## Computed ionisation energy and band gap of films with (10-10) faces

The values in the table were obtained from TPSS calculations in VASP and cover the ionisation energy and band gap of 7 films with (10-10) faces. Structural relaxation had been carried out earlier with PBE, and the relaxed structures were used as given.

\begin{tabular}{lrrrr}
\hline
crystal & crystal structure & film & ionisation energy (eV) & band gap (eV) \\
\hline
HfSiO4(10-10) & P6\_3mc & 5.1 Å & 7.64 & 4.744 \\
LiI(10-10) & wurtzite & 15.8 Å & 6.65 & 4.684 \\
CsCdBr3(10-10) & P6\_3/mmc & 13.7 Å & 5.92 & 3.338 \\
CdS(10-10) & P6\_3mc & 10.9 Å & 5.76 & 1.323 \\
AlN(10-10) & wurtzite & 13.5 Å & 5.61 & 2.795 \\
MgO(10-10) & wurtzite & 8.6 Å & 5.40 & 2.963 \\
InAs(10-10) & wurtzite & 15.1 Å & 4.87 & 0.440 \\
\hline
\end{tabular}

Across the table, the ionisation energy was generally higher for crystals whose band gap was larger. The tendency did not hold for MgO(10-10) and CdS(10-10). Although the band gap of MgO(10-10) was larger (2.963 eV, compared with 1.323 eV), its ionisation energy came out lower (5.40 eV, compared with 5.76 eV). In this set, the band gap was largest for HfSiO4(10-10), with 4.744 eV, and smallest for InAs(10-10), with 0.440 eV.